The values in the table are not measured but calculated: formation energy, Fermi velocity and mean nearest-neighbour distance for 10 crystals that contain lead, obtained with AM05 in VASP 6.6.1.

```
crystal            formation energy (eV/atom)  mean Fermi velocity (×10⁵ m/s)  mean nearest-neighbour distance (Å)
InPbSe2 (P4/mmm)                       −0.452                            5.97                                 2.99
GeSnPbC (P3m1)                          0.761                            6.78                                 2.37
CaPbP (P-6m2)                          −0.315                            6.25                                 2.96
GeSnPbC (Pmm2)                          0.827                            6.46                                 2.36
BaPbP (P-6m2)                          −0.507                            5.92                                 3.09
LaPbP (P-6m2)                          −0.530                            5.70                                 2.97
InPbS2 (P4/mmm)                        −0.398                            6.24                                 2.89
SiPb (I-4m2)                            0.531                           12.19                                 2.87
Fe2CoPb (F-43m)                         0.360                            3.04                                 2.60
FeRu2Pb (Heusler)                       0.405                            3.56                                 2.69
```

The formation energy ranges from −0.530 eV/atom for LaPbP up to 0.827 eV/atom for GeSnPbC (Pmm2). Crystals with a larger mean nearest-neighbour distance mostly have a lower formation energy. Check SiPb and Fe2CoPb for yourself. SiPb has the larger mean nearest-neighbour distance (2.87 Å, against 2.60 Å for Fe2CoPb), yet its formation energy (0.531 eV/atom) is higher than that of Fe2CoPb (0.360 eV/atom). A mean formation energy of −0.451 eV/atom is found for the 3 crystals that contain phosphorus, and one of 0.291 eV/atom for the rest.